Young's modulus and maximum zone-centre phonon frequency without LO shift of crystals of space group Cm that contain sulfur

We report here the Young's modulus and maximum zone-centre phonon frequency without LO shift of 8 crystals of space group Cm that contain sulfur, each calculated with SevenNet-l3i5+D3(BJ) in SevenNet 0.13.0.

```
crystal     Young's modulus (GPa)  max. phonon at Γ, no LO shift (cm⁻¹)
Sc2AlGaS6                   75.69                                   405
Zr2Se3S                     52.85                                   324
HfSn2Se5S                   43.52                                   287
Sn4Se5S3                    41.57                                   286
Sn2Se3S                     40.47                                   278
Cd7HgSe2S6                  34.23                                   278
GaIn3Se3S                   31.51                                   267
In6Se5S                     31.60                                   263
```

With few exceptions, the Young's modulus is higher where the maximum zone-centre phonon frequency without LO shift is higher. Exceptions do occur. GaIn3Se3S has a higher maximum zone-centre phonon frequency without LO shift than In6Se5S (267 cm⁻¹ against 263 cm⁻¹), yet its Young's modulus is lower (31.51 GPa against 31.60 GPa). The Young's modulus ranges from 31.51 GPa for GaIn3Se3S to 75.69 GPa for Sc2AlGaS6.